The melting point and basal-plane Drude plasma energy given here for 6 elemental crystals are calculated values (PBEsol, VASP). A machine-learned potential gave a first melting point, which was then corrected to PBEsol.

```
crystal,structure,melting point (K),basal-plane Drude plasma energy (eV)
Tc,hcp,2488.5,7.735
Os,hcp,3285.8,8.060
Nb,bcc,2660.5,9.471
Re,hcp,3149.9,7.101
Sb,R-3m,754.2,2.833
Si,I4_1/amd,792.2,10.590
```

With 3285.8 K, the melting point of Os is the highest in the set. With 754.2 K, that of Sb is the lowest. The basal-plane Drude plasma energy and the melting point show no systematic relation here.